This entry collects 14 films with (001) faces. For each one I list the density of states near the Fermi level and surface energy, calculated in GPAW 26.7.0 at the PBE level.

\begin{tabular}{lrrrr}
\hline
crystal & crystal structure & film & DOS within 0.2 eV of the Fermi level (states/eV per atom) & surface energy (J/m²) \\
\hline
Nb4AlTe8(001) & F-43m & 11.2 Å & 0.476 & 0.256 \\
In(001) & bcc & 17.1 Å & 0.490 & 0.366 \\
S(001) & Cmmm & 15.5 Å & 0.500 & -0.007 \\
Ni3Bi4(001) & C2/m & 11.1 Å & 0.568 & 0.376 \\
In2Ni3Bi2(001) & C2/m & 5.2 Å & 0.594 & 0.636 \\
CoPdSi2(001) & P2\_1 & 9.3 Å & 0.594 & 1.157 \\
CuS2(001) & Pa-3 & 8.7 Å & 0.612 & 0.347 \\
FeB(001) & Cmcm & 8.8 Å & 0.807 & 3.034 \\
TiB(001) & Pnma & 6.8 Å & 0.818 & 3.083 \\
TiCoSi(001) & Pnma & 13.8 Å & 1.069 & 2.702 \\
TiCu(001) & P4/nmm & 11.8 Å & 1.151 & 2.519 \\
Ir(001) & fcc & 5.8 Å & 1.247 & 2.837 \\
SrSi(001) & Cmcm & 4.1 Å & 1.391 & 0.681 \\
Pt4Ir(001) & I4/m & 3.9 Å & 1.551 & 1.978 \\
\hline
\end{tabular}

The density of states near the Fermi level and the surface energy tend to rise together in this table, although a few rows break the pattern. I note SrSi(001) as an exception. Against FeB(001), it has the higher density of states near the Fermi level (1.391 states/eV per atom against 0.807 states/eV per atom), while its surface energy is lower (0.681 J/m² against 3.034 J/m²).